### A table of densities of states near the Fermi level for crystals of four elements

For 9 crystals of four elements, we calculate the densities of states near the Fermi level with LAK, running the calculations in VASP 6.6.1, and collect the results in the table below. All calculations start from crystal structures that r2SCAN has already relaxed. The mean atomic mass does not come from the calculations. It follows directly from the chemical formula.

\begin{tabular}{lrr}
\hline
crystal & mean atomic mass (u) & DOS within 0.2 eV of the Fermi level (states/eV per atom) \\
\hline
Ti2W2SiGe (P4mm) & 94 & 0.627 \\
RuWCN (P6\_3mc) & 78 & 0.571 \\
Nb3RuCN2 (I4mm) & 60 & 0.521 \\
TaAlMoC (P-6m2) & 79 & 0.385 \\
ZrHfInC (P-6m2) & 99 & 0.244 \\
Ba2ZrTaO6 (P4/mmm) & 64 & 0.227 \\
SrLiNb2O6 (Cmmm) & 38 & 0.188 \\
GeSnPb3C3 (Pmm2) & 106 & 0.148 \\
CeCdCuO4 (I4mm) & 54 & 0.107 \\
\hline
\end{tabular}

This set of crystals reveals no clear connection between the density of states near the Fermi level and the mean atomic mass. Split the table in two: 3 crystals contain oxygen and average a density of states near the Fermi level of 0.174 states/eV per atom, and the remaining ones average 0.416 states/eV per atom. The highest density of states near the Fermi level belongs to Ti2W2SiGe (0.627 states/eV per atom) and the lowest to CeCdCuO4 (0.107 states/eV per atom).